### Results for crystals of space group Fmmm: density and volume per atom

The table below lists the density and volume per atom of 14 crystals of space group Fmmm, all calculated with PBEsol in the unnamed plane-wave code.

```
crystal  density (g/cm³)  volume per atom (Å³)
Hg                  13.9                  24.0
Bi                  11.5                  30.1
Pb                  10.8                  32.0
Cu                   8.9                  11.9
Fe                   8.5                  10.9
In                   7.5                  25.5
Cr                   7.4                  11.6
V                    6.5                  12.9
Te                   6.2                  33.9
I                    5.6                  37.4
Ti                   4.4                  17.9
B                    2.7                   6.7
Al                   2.6                  17.5
K                    0.9                  72.7
```

- K stands out with the largest volume per atom in the table (72.7 Å³), while the smallest volume per atom belongs to B (6.7 Å³).
- The density and the volume per atom seem to vary independently in this set of crystals, with no clear pattern linking them.
- The relation we use throughout is simple. Density is the mean atomic mass over the volume per atom, and with units of u and Å³ the result must be multiplied by 1.6605 to give g/cm³.